**Calculated lattice parameter a, density, formation energy and Fermi velocity for crystals of the CsCl type**

Here we report the lattice parameter a, density, formation energy and Fermi velocity for 6 crystals of the CsCl type, all calculated with mBEEF using VASP 6.6.1.

| crystal | a (Å) | density (g/cm³) | formation energy (eV/atom) | mean Fermi velocity (×10⁵ m/s) |
|---|---|---|---|---|
| VMo | 3.047 | 8.62 | −0.159 | 7.06 |
| VRe | 3.003 | 14.54 | −0.440 | 5.22 |
| VRu | 2.979 | 9.55 | −0.315 | 3.27 |
| VCr | 2.873 | 7.21 | 0.048 | 5.08 |
| FeCo | 2.834 | 8.38 | −0.269 | 5.94 |
| CoNi | 2.808 | 8.82 | 0.033 | 3.93 |

As a rule, though not without exceptions, the formation energy is lower where the density is higher. CoNi breaks the pattern relative to FeCo. Its density is higher (8.82 g/cm³ against 8.38 g/cm³), while its formation energy is higher (0.033 eV/atom against −0.269 eV/atom). The table's highest formation energy belongs to VCr (0.048 eV/atom), its lowest to VRe (−0.440 eV/atom).